# Table: shear modulus and minimum optical phonon frequency for crystals that contain carbon

The shear modulus and minimum optical phonon frequency of 10 crystals that contain carbon follow, all computed in UPET with PET-OMat-S.

| crystal | structure | shear modulus (GPa) | min. optical phonon at Γ (cm⁻¹) |
|---|---|---|---|
| HfTa2C3 | P-3m1 | 189 | 102.1 |
| Ta3VC4 | C2/m | 175 | 50.3 |
| HfTi2CN2 | P3m1 | 163 | 132.1 |
| Zr4Nb2C3N3 | P-3m1 | 151 | 87.4 |
| Zr2NbCN2 | P-3m1 | 149 | 129.0 |
| Zr2HfCN2 | P-3m1 | 148 | 101.2 |
| Zr3Hf2CN4 | I4mm | 144 | 98.1 |
| GeC | R-3m | 134 | 127.7 |
| Si9C | Cm | 66 | 126.9 |
| Mo3GeSnC3 | P3m1 | 28 | 47.1 |

No clear trend links minimum optical phonon frequency to shear modulus in this table. Of all entries, HfTa2C3 has the highest shear modulus, 189 GPa, and Mo3GeSnC3 the lowest, 28 GPa. Not every crystal here is known to be makeable. Calculations of this kind cannot settle that, and some of the structures exist only on paper.